A comparison of elastic constant C11 and Young's modulus across crystals of three elements

This table summarizes calculated values of elastic constant C11 and Young's modulus for 18 crystals of three elements. Each value comes from MACE-MPA-0, as implemented in MACE 0.3.16.

```json
[
  {"crystal": "TbZn2Ga", "structure": "Heusler", "C11 (GPa)": 71.29, "Young's modulus (GPa)": 14.4},
  {"crystal": "Cs5AuSb2", "structure": "R-3m", "C11 (GPa)": 26.09, "Young's modulus (GPa)": 15.5},
  {"crystal": "GeSnPb2", "structure": "P-4m2", "C11 (GPa)": 40.49, "Young's modulus (GPa)": 21.5},
  {"crystal": "NaGaSi", "structure": "P4/nmm", "C11 (GPa)": 50.14, "Young's modulus (GPa)": 43.5},
  {"crystal": "ZnCuTe2", "structure": "P4/mmm", "C11 (GPa)": 83.86, "Young's modulus (GPa)": 58.5},
  {"crystal": "Mg4As2S", "structure": "P4/mmm", "C11 (GPa)": 90.55, "Young's modulus (GPa)": 62.2},
  {"crystal": "Y2PBr3", "structure": "P4/mmm", "C11 (GPa)": 117.63, "Young's modulus (GPa)": 65.3},
  {"crystal": "TiCoCu2", "structure": "P4mm", "C11 (GPa)": 176.28, "Young's modulus (GPa)": 108.8},
  {"crystal": "Ca2Zn5Ni5", "structure": "P-3m1", "C11 (GPa)": 133.61, "Young's modulus (GPa)": 109.5},
  {"crystal": "Al2Ni2Cu", "structure": "P3m1", "C11 (GPa)": 195.89, "Young's modulus (GPa)": 144.4},
  {"crystal": "TiNbO4", "structure": "P4/mmm", "C11 (GPa)": 324.62, "Young's modulus (GPa)": 160.0},
  {"crystal": "Nb6CoCu", "structure": "Pm-3", "C11 (GPa)": 320.22, "Young's modulus (GPa)": 180.3},
  {"crystal": "Cr6CdGe", "structure": "Pm-3", "C11 (GPa)": 281.45, "Young's modulus (GPa)": 180.4},
  {"crystal": "Fe4Si3C", "structure": "R3", "C11 (GPa)": 277.18, "Young's modulus (GPa)": 208.2},
  {"crystal": "NiIr3Si4", "structure": "R3", "C11 (GPa)": 373.13, "Young's modulus (GPa)": 222.6},
  {"crystal": "CoMoSi", "structure": "half-Heusler", "C11 (GPa)": 352.39, "Young's modulus (GPa)": 244.9},
  {"crystal": "Ti2Co3Ir3", "structure": "R-3m", "C11 (GPa)": 424.78, "Young's modulus (GPa)": 300.9},
  {"crystal": "ZnSiO3", "structure": "R3c", "C11 (GPa)": 451.50, "Young's modulus (GPa)": 318.0}
]
```

Of all entries, ZnSiO3 shows the highest elastic constant C11 and Cs5AuSb2 the lowest. On the whole, the Young's modulus is higher where the elastic constant C11 is higher, although the trend is not strict. An example of an exception is provided by TiNbO4 and Fe4Si3C. The elastic constant C11 is higher for TiNbO4 (324.62 GPa) than for Fe4Si3C (277.18 GPa), but the Young's modulus is lower for TiNbO4, at 160.0 GPa against 208.2 GPa. Likewise, TbZn2Ga has a higher elastic constant C11 than GeSnPb2 (71.29 GPa and 40.49 GPa, respectively), but the Young's modulus of TbZn2Ga is lower: 14.4 GPa, compared with 21.5 GPa for GeSnPb2. The mean elastic constant C11 is 318.42 GPa among the 4 crystals that contain cobalt and 179.82 GPa among the remaining ones.